Here are gap between filled and empty levels, outward shift of the neighbours and defect formation energy of 8 point defects in crystals that contain tellurium. Every number comes from a PBEsol calculation in Quantum ESPRESSO.

| crystal | crystal structure | defect | gap between filled and empty levels (eV) | mean outward shift of neighbours (Å) | defect formation energy (eV) |
|---|---|---|---|---|---|
| ZnCd2Te3 | I-4m2 | Zn-on-Cd antisite, cell of 30 atoms | 0.74 | −0.145 | −0.021 |
| InTe | I4/mcm | In vacancy (10-fold site), cell of 31 atoms | 0.00 | −0.048 | 0.312 |
| Cd5HgTeSe5 | P3m1 | Te-on-Se antisite (site 5 of 5), cell of 36 atoms | 0.00 | 0.139 | 0.446 |
| Pb5TeS4 | I4/m | Pb vacancy (next to 4 S and 2 Te), cell of 29 atoms | 0.00 | 0.028 | 1.827 |
| WTeSe | – | Te vacancy, sheet, cell of 35 atoms | 1.10 | −0.104 | 1.861 |
| MgCdHgTe3 | Imm2 | Te vacancy (next to 2 Cd and 2 Mg), cell of 29 atoms | 0.95 | −0.177 | 2.663 |
| MgCdTe2 | R3m | Cd-on-Te antisite (next to 3 Cd and 1 Mg), −2% biaxial strain in the (0001) plane, cell of 28 atoms | 0.22 | −0.173 | 3.243 |
| MgMnTe2 | P3m1 | Te vacancy (site 6 of 6), cell of 35 atoms | 0.19 | −0.529 | 3.566 |

The largest outward shift of the neighbours in the table belongs to the Te-on-Se antisite in Cd5HgTeSe5 (0.139 Å), the smallest to the Te vacancy in MgMnTe2 (−0.529 Å). Defect formation energy and outward shift of the neighbours run against each other here: a higher defect formation energy mostly comes with a smaller outward shift of the neighbours. Compare the Pb vacancy in Pb5TeS4 with the Zn-on-Cd antisite in ZnCd2Te3: defect formation energy 1.827 eV against −0.021 eV, so the Pb vacancy in Pb5TeS4 has the higher defect formation energy. Its outward shift of the neighbours, 0.028 Å, is still larger than the −0.145 Å of the Zn-on-Cd antisite in ZnCd2Te3. Splitting the table, the 3 crystals that contain magnesium average −0.293 Å in outward shift of the neighbours, against −0.026 Å for all others.

The energies are for neutral defects, and atoms added or removed are exchanged with the pure elements.